### Summary of defect formation energy and maximum shift of a host atom for mercury vacancies

The table lists the defect formation energy and maximum shift of a host atom of 13 mercury vacancies, calculated with PET-MAD-S 1.6 in UPET.

```
crystal    crystal structure                                                                               defect  defect formation energy (eV)  max. shift of a host atom (Å)
CdHgTeSe                P3m1                                                         Hg vacancy, cell of 35 atoms                           1.8                            0.3
HgCdTe2                   P1                                           Hg vacancy (2-fold site), cell of 23 atoms                           1.1                            1.1
Hg4TeS3                P-43m                                                         Hg vacancy, cell of 31 atoms                           1.4                            0.6
Zn2CdHgS4               P3m1                                                         Hg vacancy, cell of 31 atoms                           2.4                            0.2
HgSe                   I-4m2               Hg vacancy, −0.75% biaxial strain in the (001) plane, cell of 31 atoms                           1.3                            0.3
ZnHg2Te3                  C2                  Hg vacancy, −2% biaxial strain in the (100) plane, cell of 23 atoms                           0.9                            0.5
Hg5Te2S3                 R3m                                           Hg vacancy (site 5 of 5), cell of 29 atoms                           1.1                            0.4
YHg                CsCl type                                                         Hg vacancy, cell of 31 atoms                           0.5                            0.1
BaHg               CsCl type                                                         Hg vacancy, cell of 31 atoms                           1.2                            0.0
CdHg3Se4               P-42m  Hg vacancy (site 2 of 2), −0.5% biaxial strain in the (001) plane, cell of 31 atoms                           1.9                            0.3
LiHg3               P6_3/mmc                                                         Hg vacancy, cell of 23 atoms                           0.0                            0.4
Ba2CuHgO4             P4/mmm                                                         Hg vacancy, cell of 31 atoms                           1.7                            0.6
LaHg               CsCl type                                                         Hg vacancy, cell of 31 atoms                           1.6                            0.0
```

Averaged over the 5 crystals that contain tellurium, the maximum shift of a host atom was 0.6 Å, compared with 0.2 Å for the others. Across the table, the defect formation energy gave no clear indication of the maximum shift of a host atom.

We considered neutral defects only, and their energies refer to the pure elements as the source and sink of atoms.